This section treats 11 crystals that contain sulfur. The table gives their longitudinal speed of sound, shear modulus, effective electron mass and Debye temperature, each computed with PBEsol in the unnamed plane-wave code.

| crystal | structure | longitudinal speed of sound (km/s) | shear modulus (GPa) | electron mass (mₑ) | elastic Debye temperature (K) |
|---|---|---|---|---|---|
| BeCu2SiSeS3 | Cm | 5.9 | 40.9 | 0.4 | 406.59 |
| Ag5S4NCl2 | Amm2 | 3.9 | 13.9 | 0.3 | 201.37 |
| Mg3Cd3SeS5 | Pmm2 | 5.4 | 42.6 | 0.2 | 373.07 |
| LiInSeS | I2_12_12_1 | 3.7 | 14.9 | 0.2 | 222.69 |
| Zn8Se3S5 | P3m1 | 5.0 | 32.1 | 0.1 | 318.79 |
| Ga2Cu2SeS3 | C2 | 5.2 | 36.2 | 0.1 | 341.75 |
| MgAg2GeSe2S2 | Fmm2 | 4.1 | 15.6 | 0.1 | 212.92 |
| AlGaIn2S6 | P-6m2 | 5.4 | 30.0 | 0.1 | 326.62 |
| GaCd2AgSe2S2 | Fmm2 | 4.0 | 18.0 | 0.1 | 212.80 |
| GaCuSeS | Cc | 4.9 | 34.4 | 0.1 | 318.79 |
| ZnCd3Te2SeS | Cm | 3.6 | 17.0 | 0.1 | 190.75 |

Mg3Cd3SeS5 shows the highest shear modulus in the table (42.6 GPa), while Ag5S4NCl2 shows the lowest (13.9 GPa). As a rule, though not without exception, the crystals with the higher shear modulus also show the higher Debye temperature. One exception concerns GaCd2AgSe2S2 and LiInSeS: GaCd2AgSe2S2 has the higher shear modulus, 18.0 GPa compared with 14.9 GPa, but its Debye temperature, 212.80 K, is lower than the 222.69 K of LiInSeS. The mean shear modulus is 15.8 GPa among the 3 crystals that contain silver and 31.0 GPa among the others.